**Surface energy, mean nearest-neighbour distance and density of states near the Fermi level of films with (100) faces**

Calculations with r2SCAN in VASP gave surface energy, mean nearest-neighbour distance and density of states near the Fermi level for 12 films with (100) faces, as tabulated below.

| crystal | crystal structure | film | surface energy (J/m²) | mean nearest-neighbour distance (Å) | DOS within 0.2 eV of the Fermi level (states/eV per atom) |
|---|---|---|---|---|---|
| Ti2Cu(100) | I4/mmm | 7.2 Å | 2.30 | 2.660 | 0.981 |
| TaWN2(100) | Imm2 | 4.3 Å | 2.84 | 2.101 | 0.805 |
| HfTiN2(100) | C2/m | 4.6 Å | 3.02 | 2.028 | 0.647 |
| WMoC(100) | Pca2_1 | 12.1 Å | 3.14 | 2.081 | 0.551 |
| NbAl3(100) | I4/mmm | 7.6 Å | 2.20 | 2.686 | 0.548 |
| TaPt3(100) | Pmmn | 9.1 Å | 1.99 | 2.684 | 0.529 |
| WMoN(100) | I-4m2 | 6.3 Å | 2.08 | 2.090 | 0.506 |
| RuO2(100) | rutile | 8.9 Å | 1.74 | 1.915 | 0.505 |
| CoNiSi4(100) | Pmmn | 7.5 Å | 1.72 | 2.300 | 0.397 |
| ZrAl3(100) | I4/mmm | 10.0 Å | 1.82 | 2.821 | 0.375 |
| Cd(100) | I4/mmm | 13.4 Å | 0.54 | 2.917 | 0.326 |
| Au4IN(100) | I-4m2 | 10.8 Å | 0.46 | 2.193 | 0.087 |

In most pairs of crystals, the one with the higher density of states near the Fermi level also has the higher surface energy. An exception: Ti2Cu(100) has a density of states near the Fermi level of 0.981 states/eV per atom against 0.551 states/eV per atom for WMoC(100), so the higher value, but a surface energy of 2.30 J/m² against 3.14 J/m², which is lower. Density of states near the Fermi level is highest for Ti2Cu(100) (0.981 states/eV per atom) and lowest for Au4IN(100) (0.087 states/eV per atom).